Below you will find 7 crystals of space group Fd-3m that contain oxygen, together with their band gaps. These numbers were calculated using VASP and RPBE. Note for beginners: the structures were not relaxed with the same method. That step was done beforehand with PBEsol. The mean atomic mass is fixed by the formula alone, so it does not depend on the calculations.

\begin{tabular}{lrr}
\hline
crystal & band gap (eV) & mean atomic mass (u) \\
\hline
Sc2Zr2O7 & 1.85 & 35 \\
Hf2Sb2O7 & 2.29 & 65 \\
Si2Sb2O7 & 2.09 & 37 \\
Lu2Zr2O7 & 2.43 & 59 \\
Ti2Sb2O7 & 1.99 & 41 \\
Y2Zr2O7 & 2.91 & 43 \\
Sn2Sb2O7 & 2.13 & 54 \\
\hline
\end{tabular}

The band gap ranges from 1.85 eV for Sc2Zr2O7 up to 2.91 eV for Y2Zr2O7. Broadly speaking, where the band gap is larger, the mean atomic mass is higher as well. Compare Y2Zr2O7 with Hf2Sb2O7. Although Y2Zr2O7 has the larger band gap of the two (2.91 eV and 2.29 eV), its mean atomic mass of 43 u is lower than the 65 u of Hf2Sb2O7. The band gap of Si2Sb2O7 is 2.09 eV, very close to the 2.13 eV of Sn2Sb2O7. Their mean atomic mass, on the other hand, is quite different, at 37 u and 54 u.